Calculated density of states near the Fermi level and c-axis product of resistivity and mean free path for crystals that contain carbon

Below you will find density of states near the Fermi level and c-axis product of resistivity and mean free path of 10 crystals that contain carbon. The numbers come from PBE calculations run in VASP.

| crystal | structure | DOS within 0.2 eV of the Fermi level (states/eV per atom) | c-axis product of resistivity and mean free path (×10⁻¹⁶ Ω m²) |
|---|---|---|---|
| Hf2NbC2N | P3m1 | 0.268 | 21.8 |
| TiC2 | P6/mmm | 0.341 | 13.3 |
| TaSi2C3 | P3m1 | 0.395 | 14.9 |
| Ti2NbCN2 | P3m1 | 0.397 | 9.0 |
| Ti2VCN2 | P3m1 | 0.468 | 10.3 |
| NbC | NiAs type | 0.474 | 5.2 |
| VWCO | R3m | 0.492 | 88.7 |
| ZrTiC | R3m | 0.572 | 22.0 |
| WSiC2 | P-4m2 | 0.696 | 8.6 |
| TiCrC | R3m | 0.855 | 12.7 |

For c-axis product of resistivity and mean free path, the range runs from 5.2 ×10⁻¹⁶ Ω m² for NbC up to 88.7 ×10⁻¹⁶ Ω m² for VWCO. There is no obvious pattern connecting c-axis product of resistivity and mean free path with density of states near the Fermi level in the table.